Crystals that contain molybdenum: formation energy, bulk modulus and elastic constant C33

Below you will find 10 crystals that contain molybdenum, each with its formation energy, bulk modulus and elastic constant C33. These numbers were calculated, not measured: the method is MACE-MPA-0, and the program is MACE 0.3.16.

```
crystal	structure	formation energy (eV/atom)	bulk modulus (GPa)	C33 (GPa)
Cr5Mo3	P4/mmm	0.081	280.1	473.57
TiMo3N4	P-6m2	-0.684	365.0	742.66
Ti3Al2Mo	P-3m1	-0.361	144.7	267.83
RuMoN2	P-3m1	0.100	299.7	580.15
TaCrMo2N4	P-6m2	-0.541	370.0	678.90
Ti3Co7Mo3	R3m	-0.208	185.8	264.09
NbCu6Mo	P4/mmm	0.236	180.7	213.54
WMoB4	P-3m1	-0.402	331.1	597.51
AlFeMo	I4mm	-0.193	211.6	261.77
HfTiMo2CN3	P3m1	-0.693	302.6	645.04
```

The highest formation energy belongs to NbCu6Mo (0.236 eV/atom), and the lowest to HfTiMo2CN3 (-0.693 eV/atom). The elastic constant C33 and the formation energy tend to move in opposite directions: where the elastic constant C33 is higher, the formation energy is mostly lower. Here is one case that does not fit: the elastic constant C33 is 580.15 GPa for RuMoN2 and 264.09 GPa for Ti3Co7Mo3, while the formation energy is 0.100 eV/atom for RuMoN2 and -0.208 eV/atom for Ti3Co7Mo3, so RuMoN2 has the higher formation energy of the two.